The table lists the mean nearest-neighbour distance and elastic constant C12 of 13 crystals that contain calcium, calculated with PBEsol in Quantum ESPRESSO 7.5.

```
crystal       structure  mean nearest-neighbour distance (Å)  C12 (GPa)
Ca2ZrTiO6        P4/mmm                                 2.12      146.7
CaTa2O6           P-31m                                 2.03      138.3
CaSiN2            I-42d                                 1.92       72.5
CaAl2Si2          P-3m1                                 2.60       47.0
Ca2BrN             R-3m                                 2.59       37.3
CaCrO4         I4_1/amd                                 1.77       23.0
RbCaInP2          P-4m2                                 2.85       21.1
CaAl2S4             I-4                                 2.33       18.9
Ca2Pb      antifluorite                                 3.26       14.9
CaTe          rock salt                                 3.15       13.7
CaBr2          fluorite                                 3.05       13.0
Ca3AsBr3          Pm-3m                                 2.93       11.7
Ba3Ca        Cu3Au type                                 4.25        9.9
```

The mean nearest-neighbour distance and the elastic constant C12 mostly move in opposite directions: crystals with a larger mean nearest-neighbour distance usually show a lower elastic constant C12. The tendency does not hold for Ca2ZrTiO6 and CaCrO4. Although Ca2ZrTiO6 has a larger mean nearest-neighbour distance (2.12 Å, compared with 1.77 Å), its elastic constant C12 is higher: 146.7 GPa against 23.0 GPa.